Summary of computed gap between filled and empty levels, change in volume per atom and distance to the site's neighbours for nickel-doped crystals

The following table contains the calculated gap between filled and empty levels, change in volume per atom and distance to the site's neighbours for 10 nickel-doped crystals. All values were obtained with r2SCAN in the unnamed code.

| crystal | crystal structure | defect | gap between filled and empty levels (eV) | change in volume (%) | mean distance to neighbours (Å) |
|---|---|---|---|---|---|
| MgGeAs2 | I-42d | Ni-doped, cell of 32 atoms | 0.00 | −1.37 | 2.285 |
| Si | Cmcm | Ni-doped, cell of 36 atoms | 0.06 | −0.99 | 2.271 |
| La3Au3Bi4 | I-43d | Ni-doped, cell of 40 atoms | 0.00 | −0.95 | 2.923 |
| Ge | P6_3/mmc | Ni-doped, cell of 48 atoms | 0.00 | −0.84 | 2.281 |
| CdSiP2 | I-42d | Ni-doped, cell of 32 atoms | 0.00 | −0.73 | 2.183 |
| LiNbO3 | R-3 | Ni-doped, cell of 40 atoms | 0.00 | −0.67 | 2.121 |
| RhP2 | P2_1/c | Ni-doped, cell of 36 atoms | 0.00 | −0.52 | 2.316 |
| GaN | zinc blende | Ni-doped, cell of 32 atoms | 1.17 | −0.22 | 1.943 |
| Al2O3 | R-3c | Ni-doped, cell of 70 atoms | 0.45 | 0.45 | 1.981 |
| BN | wurtzite | Ni-doped, cell of 72 atoms | 0.99 | 2.05 | 1.792 |

The distance to the site's neighbours ranged from 1.792 Å for Ni-doped BN to 2.923 Å for Ni-doped La3Au3Bi4. When the crystals were compared pairwise, the one with the larger gap between filled and empty levels usually had the smaller distance to the site's neighbours. The trend was broken by Ni-doped Si and Ni-doped LiNbO3: although the gap between filled and empty levels was larger for Ni-doped Si (0.06 eV) than for Ni-doped LiNbO3 (0.00 eV), the distance to the site's neighbours of Ni-doped Si was larger, at 2.271 Å against 2.121 Å.